The table below lists the calculated maximum gap near the Fermi level, change in volume per atom and distance to the site's neighbours of 8 point defects in crystals that contain oxygen. All values were obtained with revPBE in SIESTA.

```
crystal    crystal structure                                                               defect  max. gap near the Fermi level (eV)  change in volume (%)  mean distance to neighbours (Å)
TiO2                P4_2/mnm   N-doped, −1.2% biaxial strain in the (001) plane, cell of 24 atoms                                 1.1                 0.530                            1.992
BaZr2PbO6               Pmm2                                                              8.33% F                                 2.5                 0.645                            2.256
ZrTiPb2O6               P4mm                                                             8.33% Cl                                 2.7                11.910                            2.578
TaNbO5                    Pm                                           Mo-doped, cell of 28 atoms                                 1.4                -0.640                            1.971
MgZnO2                P4/mmm  Li-doped, −1.5% biaxial strain in the (001) plane, cell of 32 atoms                                 2.2                -0.486                            2.162
ScSbO4                   I-4                                                              6.25% F                                 1.7                -0.129                            2.243
Mn3O4               I4_1/amd                                           Cd-doped, cell of 28 atoms                                 0.3                 1.820                            2.191
MgZn4O5                  R3m                                                             8.33% Ga                                 0.8                 0.797                            1.942
```

A larger maximum gap near the Fermi level usually goes along with a larger distance to the site's neighbours, although the pattern is not strict. The tendency does not hold everywhere. For Mo-doped TaNbO5, the maximum gap near the Fermi level is 1.4 eV, above the 0.3 eV of Cd-doped Mn3O4, but the distance to the site's neighbours of Mo-doped TaNbO5, 1.971 Å, is smaller than that of Cd-doped Mn3O4, 2.191 Å. Of all the entries, ZrTiPb2O6 with 8.33% Cl shows the largest distance to the site's neighbours and MgZn4O5 with 8.33% Ga the smallest: 2.578 Å against 1.942 Å.